### Outward shift of the neighbours and maximum shift of a host atom of point defects in crystals that contain oxygen

Each row of the table is one of 19 point defects in crystals that contain oxygen. The columns give the outward shift of the neighbours and maximum shift of a host atom from rigid-ion Morse calculations. LAMMPS was used for all of them.

| crystal | crystal structure | defect | mean outward shift of neighbours (Å) | max. shift of a host atom (Å) |
|---|---|---|---|---|
| SiGeSn2O8 | I-4 | Si-on-Sn antisite (4-fold site), cell of 24 atoms | -0.28 | 0.296 |
| ZrSiO4 | I4_1/a | Si-on-Zr antisite, cell of 24 atoms | -0.03 | 0.286 |
| Sr2ZrTiO6 | I4/m | Zr-on-Ti antisite, cell of 40 atoms | 0.10 | 0.203 |
| Sc3AlO6 | R3 | Sc-on-Al antisite, cell of 40 atoms | 0.10 | 0.134 |
| SiGe2SnO8 | C2/m | Sn-on-Ge antisite, cell of 36 atoms | 0.11 | 0.122 |
| GeSn3O8 | P2/m | Ge-on-Sn antisite (site 1 of 2), cell of 24 atoms | -0.10 | 0.114 |
| TiGeO4 | F-43m | Ti-on-Ge antisite, cell of 24 atoms | 0.05 | 0.111 |
| GeSnO4 | Cmmm | Sn-on-Ge antisite, cell of 24 atoms | 0.10 | 0.107 |
| TiSiO4 | Cmmm | Si-on-Ti antisite, −2% biaxial strain in the (001) plane, cell of 24 atoms | -0.08 | 0.098 |
| SiGe3O8 | P2 | Si-on-Ge antisite (site 3 of 3), cell of 24 atoms | -0.03 | 0.072 |
| SiGeO4 | Pmn2_1 | Si-on-Ge antisite, cell of 48 atoms | -0.04 | 0.046 |
| MgZn2O3 | Imm2 | Zn-on-Mg antisite, +1% biaxial strain in the (100) plane, cell of 30 atoms | -0.03 | 0.027 |
| Mg2Zn3O5 | I-4m2 | Mg-on-Zn antisite (site 1 of 2), cell of 50 atoms | 0.03 | 0.026 |
| MgZnO2 | P3m1 | Zn-on-Mg antisite, −1.5% biaxial strain in the (0001) plane, cell of 36 atoms | -0.02 | 0.023 |
| Mg2ZnO3 | I4/mmm | Mg-on-Zn antisite, +0.75% biaxial strain in the (001) plane, cell of 30 atoms | 0.02 | 0.019 |
| Mg3Zn2O5 | I4/mmm | Zn-on-Mg antisite (site 2 of 2), cell of 50 atoms | -0.01 | 0.016 |
| Mg5Zn3O8 | C2/m | Mg-on-Zn antisite (site 1 of 2), cell of 32 atoms | 0.01 | 0.015 |
| Mg5Zn2O7 | C2/m | Zn-on-Mg antisite (site 3 of 3), cell of 28 atoms | -0.01 | 0.015 |
| CrFeO3 | R-3 | Cr-on-Fe antisite, cell of 40 atoms | 0.00 | 0.007 |

There is no clear tendency linking the outward shift of the neighbours to the maximum shift of a host atom here. The range of the outward shift of the neighbours runs from -0.28 Å for the Si-on-Sn antisite in SiGeSn2O8 to 0.11 Å for the Sn-on-Ge antisite in SiGe2SnO8.